Comparison of crystals that contain potassium by band gaps

The 8 crystals that contain potassium in the table were treated with LDA in FLEUR, and their band gaps are given as calculated. Structural relaxation preceded these calculations and used PBEsol. The column of mean atomic mass is fixed by the composition and does not depend on the calculations. Calculated with LDA, band gaps tend to fall short of measured ones.

| crystal | band gap (eV) | mean atomic mass (u) |
|---|---|---|
| KMo2O4 (spinel) | 0.00 | 42.1 |
| KAgBr2 (P4/mmm) | 0.77 | 76.7 |
| KBiO2 (R-3m) | 0.87 | 70.0 |
| K2PdBr4 (P4/mmm) | 1.10 | 72.0 |
| KCdF3 (cubic perovskite) | 2.78 | 41.7 |
| Rb2KF3 (C2/c) | 5.51 | 44.5 |
| CsKGeF6 (P3m1) | 5.82 | 39.8 |
| K2GeF6 (P-3m1) | 5.87 | 29.4 |

- The band gap broadly decreases as the mean atomic mass increases across the table.
- One departure from this trend concerns K2PdBr4 and KMo2O4. Although the mean atomic mass of K2PdBr4 is higher (72.0 u versus 42.1 u), its band gap is larger (1.10 eV versus 0.00 eV).
- The band gap ranges from 0.00 eV for KMo2O4 to 5.87 eV for K2GeF6.